Calculated substitution energy, change in volume per atom and distance to the site's neighbours for point defects in crystals that contain aluminium

PBEsol calculations in the unnamed plane-wave code supply the substitution energy, change in volume per atom and distance to the site's neighbours for the 15 point defects in crystals that contain aluminium of this table.

```json
[
  {"crystal": "Ti5Al2C3", "crystal structure": "R-3m", "defect": "Si-doped, cell of 40 atoms", "substitution energy (eV)": -0.56, "change in volume (%)": -0.877, "mean distance to neighbours (Å)": 2.93},
  {"crystal": "AlN", "crystal structure": "wurtzite", "defect": "Li-doped, cell of 72 atoms", "substitution energy (eV)": 5.90, "change in volume (%)": 0.447, "mean distance to neighbours (Å)": 2.05},
  {"crystal": "Al4NiRu3", "crystal structure": "Im-3m", "defect": "Pd-doped, cell of 32 atoms", "substitution energy (eV)": -0.61, "change in volume (%)": 0.849, "mean distance to neighbours (Å)": 2.61},
  {"crystal": "AlPd", "crystal structure": "CsCl type", "defect": "Ge-doped, cell of 32 atoms", "substitution energy (eV)": 1.39, "change in volume (%)": 0.357, "mean distance to neighbours (Å)": 2.66},
  {"crystal": "Mn3Al10", "crystal structure": "P6_3/mmc", "defect": "Re-doped, cell of 26 atoms", "substitution energy (eV)": 0.15, "change in volume (%)": 1.938, "mean distance to neighbours (Å)": 2.64},
  {"crystal": "Al3GaO6", "crystal structure": "Cm", "defect": "H-doped, cell of 40 atoms", "substitution energy (eV)": 7.03, "change in volume (%)": 1.887, "mean distance to neighbours (Å)": 2.14},
  {"crystal": "Al4Ga4As3P5", "crystal structure": "Cm", "defect": "Sn-doped, cell of 32 atoms", "substitution energy (eV)": 2.29, "change in volume (%)": 2.266, "mean distance to neighbours (Å)": 2.58},
  {"crystal": "AlCo", "crystal structure": "CsCl type", "defect": "Cu-doped, cell of 32 atoms", "substitution energy (eV)": 1.08, "change in volume (%)": 0.919, "mean distance to neighbours (Å)": 2.48},
  {"crystal": "Al5Mo", "crystal structure": "P6_322", "defect": "Mn-doped, cell of 36 atoms", "substitution energy (eV)": 0.81, "change in volume (%)": -1.098, "mean distance to neighbours (Å)": 2.74},
  {"crystal": "Al3CoNi2", "crystal structure": "P-3m1", "defect": "Ga-doped, cell of 36 atoms", "substitution energy (eV)": 0.50, "change in volume (%)": 0.066, "mean distance to neighbours (Å)": 2.47},
  {"crystal": "AlGaIn2SbAs3", "crystal structure": "Pm", "defect": "Hg-doped, cell of 32 atoms", "substitution energy (eV)": 1.05, "change in volume (%)": 0.713, "mean distance to neighbours (Å)": 2.63},
  {"crystal": "Al3NiCuPt", "crystal structure": "R3m", "defect": "Fe-doped, cell of 24 atoms", "substitution energy (eV)": 0.59, "change in volume (%)": 0.480, "mean distance to neighbours (Å)": 2.71},
  {"crystal": "La2Al3In", "crystal structure": "Pmm2", "defect": "Hg-doped, cell of 24 atoms", "substitution energy (eV)": -0.17, "change in volume (%)": 0.655, "mean distance to neighbours (Å)": 2.71},
  {"crystal": "Mg2Al3GaO8", "crystal structure": "R-3m", "defect": "Co-doped, cell of 28 atoms", "substitution energy (eV)": 5.14, "change in volume (%)": -0.193, "mean distance to neighbours (Å)": 1.93},
  {"crystal": "AlGa2As3", "crystal structure": "Imm2", "defect": "Sn-doped, +0.75% biaxial strain in the (001) plane, cell of 30 atoms", "substitution energy (eV)": 1.68, "change in volume (%)": 1.295, "mean distance to neighbours (Å)": 2.59}
]
```

Of the crystals listed, Si-doped Ti5Al2C3 has the largest distance to the site's neighbours, at 2.93 Å, and Co-doped Mg2Al3GaO8 the smallest, at 1.93 Å. Where the distance to the site's neighbours is larger, the substitution energy is usually lower. Mn-doped Al5Mo runs against this: its distance to the site's neighbours is larger than that of Pd-doped Al4NiRu3 (2.74 Å against 2.61 Å), yet its substitution energy is higher (0.81 eV against −0.61 eV). The defects are neutral, and their energies are for atoms exchanged with the pure elements.